For 10 crystals of space group P-4m2 we calculated the minimum direct gaps with HSE03, using the unnamed plane-wave code. The results are collected in the table below. The structures used here were first relaxed with PBEsol. The tabulated values were then calculated on those fixed structures. Unlike the other columns, the mean atomic mass needs no calculation, since the formula alone determines it.

```json
[
  {"crystal": "GaIn3As2P2", "mean atomic mass (u)": 78.25, "minimum direct gap (eV)": 0.9},
  {"crystal": "CuInS2", "mean atomic mass (u)": 60.62, "minimum direct gap (eV)": 0.9},
  {"crystal": "ZnCdO2", "mean atomic mass (u)": 52.45, "minimum direct gap (eV)": 1.3},
  {"crystal": "LaNbO4", "mean atomic mass (u)": 49.30, "minimum direct gap (eV)": 3.2},
  {"crystal": "ZrTiS4", "mean atomic mass (u)": 44.56, "minimum direct gap (eV)": 1.0},
  {"crystal": "CaZnO2", "mean atomic mass (u)": 34.36, "minimum direct gap (eV)": 3.3},
  {"crystal": "ZrTiO4", "mean atomic mass (u)": 33.85, "minimum direct gap (eV)": 3.8},
  {"crystal": "ScNbO4", "mean atomic mass (u)": 33.64, "minimum direct gap (eV)": 3.3},
  {"crystal": "NbAlO4", "mean atomic mass (u)": 30.65, "minimum direct gap (eV)": 3.4},
  {"crystal": "MgZnO2", "mean atomic mass (u)": 30.42, "minimum direct gap (eV)": 3.5}
]
```

Splitting the table by whether the crystals contain oxygen gives a mean minimum direct gap of 3.1 eV for those 7 crystals and 0.9 eV for the rest. In most rows, a higher mean atomic mass is paired with a smaller minimum direct gap. Treat this as a tendency, not a rule. When ZrTiO4 and NbAlO4 are compared, the tendency is reversed: ZrTiO4 has the higher mean atomic mass, 33.85 u against 30.65 u, yet its minimum direct gap is larger, 3.8 eV against 3.4 eV.